# Transverse speed of sound and density of crystals that contain carbon

This table contains 9 crystals that contain carbon together with their transverse speed of sound and density, each calculated with PET-MAD-S 1.6 as implemented in UPET 0.3.1.

| crystal | transverse speed of sound (km/s) | density (g/cm³) |
|---|---|---|
| TaNb3C4 (Pm-3m) | 3.640 | 9.341 |
| HfTaC2 (Pm) | 3.375 | 13.582 |
| Ge2SnC3 (Imm2) | 4.482 | 6.270 |
| HfMoCN (R3m) | 3.289 | 11.258 |
| WMoC (I-4m2) | 3.295 | 12.998 |
| Ta2Nb2CN3 (Cm) | 3.386 | 11.392 |
| Hf5CN4 (R-3m) | 3.250 | 13.498 |
| VC (rock salt) | 5.437 | 5.874 |
| Si5C7 (P1) | 6.657 | 3.341 |

Among the listed crystals, the density is highest for HfTaC2 (13.582 g/cm³) and lowest for Si5C7 (3.341 g/cm³). With some exceptions, the crystals with a higher density are those with a lower transverse speed of sound. One deviation concerns HfTaC2 and HfMoCN: with 13.582 g/cm³ against 11.258 g/cm³, HfTaC2 has the higher density, yet its transverse speed of sound, 3.375 km/s, is higher than the 3.289 km/s of HfMoCN. The mean density is 12.779 g/cm³ over the 3 entries that contain hafnium and 8.203 g/cm³ over all other entries.